Here we collect calculated values of the density of states near the Fermi level and change in volume per atom for 13 point defects in crystals that contain silicon. Every value comes from PBEsol calculations run in VASP.

| crystal | crystal structure | defect | DOS within 0.4 eV of the Fermi level (states/eV per atom) | change in volume (%) |
|---|---|---|---|---|
| HfCo2Si2 | I4/mmm | 25% In | 0.638 | 8.5 |
| V5SiB2 | I4/mcm | 5% Nb | 0.481 | 1.7 |
| Si5GeSn2 | R3m | Al-doped, cell of 32 atoms | 0.136 | 0.6 |
| Ti3PtSi4 | Pm | Zr-doped, cell of 32 atoms | 0.601 | 1.4 |
| Si2GeC | R3m | N-doped, cell of 32 atoms | 0.212 | 0.6 |
| TaSiC2 | P3m1 | Nb-doped, cell of 36 atoms | 0.412 | 0.0 |
| TaSi2 | P6_422 | 16.7% Ge | 0.301 | 1.7 |
| Si3Sn | C2/m | 25% Ga | 0.119 | −3.2 |
| CoNiSi4 | Pmmn | Cu-doped, cell of 24 atoms | 0.202 | 1.8 |
| V2SiC | R-3m | 25% N | 0.930 | −0.5 |
| PtSi | Pnma | 25% Pd, −2% biaxial strain in the (001) plane | 0.259 | −0.1 |
| ZrTiSi4 | F222 | In-doped, cell of 36 atoms | 0.384 | 1.9 |
| NiSi | P2_13 | 25% Ga | 0.329 | 1.6 |

The change in volume per atom ranges from −3.2 % for Si3Sn with 25% Ga up to 8.5 % for HfCo2Si2 with 25% In. In this table there is no clear relation between the density of states near the Fermi level and the change in volume per atom.